I ran PBE calculations in GPAW 26.7.0 for 11 crystals of space group P4/mmm that contain tin, and the table gives the elastic constant C11 and volume per atom that came out of them.

| crystal | C11 (GPa) | volume per atom (Å³) |
|---|---|---|
| CsSnICl2 | 46 | 40.212 |
| CsSnBr2Cl | 45 | 39.202 |
| SnPb3Te4 | 72 | 34.595 |
| SnPbTe2 | 73 | 33.979 |
| LaSnPb2 | 71 | 29.810 |
| Sn2TeS | 82 | 29.157 |
| LaPt2Sn | 136 | 21.898 |
| CuSn | 77 | 19.088 |
| CuSnPF | 92 | 17.810 |
| TiGe2SnO6 | 269 | 12.463 |
| SrTi2SnO6 | 301 | 12.283 |

I find the highest elastic constant C11 for SrTi2SnO6, 301 GPa, and the lowest for CsSnBr2Cl, 45 GPa. As a tendency, the elastic constant C11 falls as the volume per atom rises in this table. The tendency does not hold for CsSnICl2 and CsSnBr2Cl. The volume per atom of CsSnICl2 is 40.212 Å³ and that of CsSnBr2Cl is 39.202 Å³, but the elastic constant C11 of CsSnICl2, 46 GPa, is higher than the 45 GPa of CsSnBr2Cl.